The table below lists the outward shift of the neighbours, gap between filled and empty levels and maximum shift of a host atom of 11 point defects in crystals that contain scandium, calculated with r2SCAN in VASP 6.6.1.

| crystal | crystal structure | defect | mean outward shift of neighbours (Å) | gap between filled and empty levels (eV) | max. shift of a host atom (Å) |
|---|---|---|---|---|---|
| Ba2ScTaO6 | P4/mmm | Ba vacancy, cell of 29 atoms | 0.07 | 0.0 | 0.145 |
| Cs2ScCoBr6 | P-3m1 | Cs vacancy, cell of 29 atoms | 0.03 | 0.0 | 0.053 |
| Y2ScAlO6 | R-3 | Sc vacancy, cell of 39 atoms | 0.13 | 0.0 | 0.404 |
| Sc5Al3N8 | P-6m2 | N vacancy (site 4 of 5), cell of 47 atoms | 0.04 | 0.0 | 0.164 |
| YScN2 | P4/mmm | Sc-on-Y antisite, cell of 32 atoms | −0.06 | 0.5 | 0.059 |
| Sc4S3O3 | R32 | O vacancy, cell of 29 atoms | 0.18 | 0.5 | 0.268 |
| ScAl3Ga4N8 | Pm | Al vacancy (site 3 of 3), cell of 31 atoms | 0.26 | 1.0 | 0.302 |
| YSc2InN4 | P2/m | Y-on-In antisite, cell of 32 atoms | 0.01 | 1.0 | 0.034 |
| ScInN2 | P3m1 | Sc-on-In antisite (site 1 of 3), cell of 36 atoms | −0.04 | 1.6 | 0.058 |
| ScAl3O6 | Cm | O vacancy (next to 2 Al and 1 Sc), cell of 29 atoms | −0.02 | 2.0 | 0.130 |
| Sc2AsPO8 | I-4m2 | As-on-Sc antisite (site 2 of 2), cell of 36 atoms | 0.03 | 3.6 | 0.175 |

The maximum shift of a host atom ranges from 0.034 Å for the Y-on-In antisite in YSc2InN4 to 0.404 Å for the Sc vacancy in Y2ScAlO6. In most cases, the crystal with the larger maximum shift of a host atom also has the larger outward shift of the neighbours.

Against the tendency, the outward shift of the neighbours of the Sc-on-Y antisite in YScN2 is smaller than that of the Y-on-In antisite in YSc2InN4 (−0.06 Å against 0.01 Å), even though the Sc-on-Y antisite in YScN2 has the larger maximum shift of a host atom (0.059 Å against 0.034 Å). The tendency also fails for the O vacancy in ScAl3O6 and the Cs vacancy in Cs2ScCoBr6. Although the maximum shift of a host atom of the O vacancy in ScAl3O6 (0.130 Å) is larger than that of the Cs vacancy in Cs2ScCoBr6 (0.053 Å), the outward shift of the neighbours of the O vacancy in ScAl3O6 (−0.02 Å) is smaller than that of the Cs vacancy in Cs2ScCoBr6 (0.03 Å).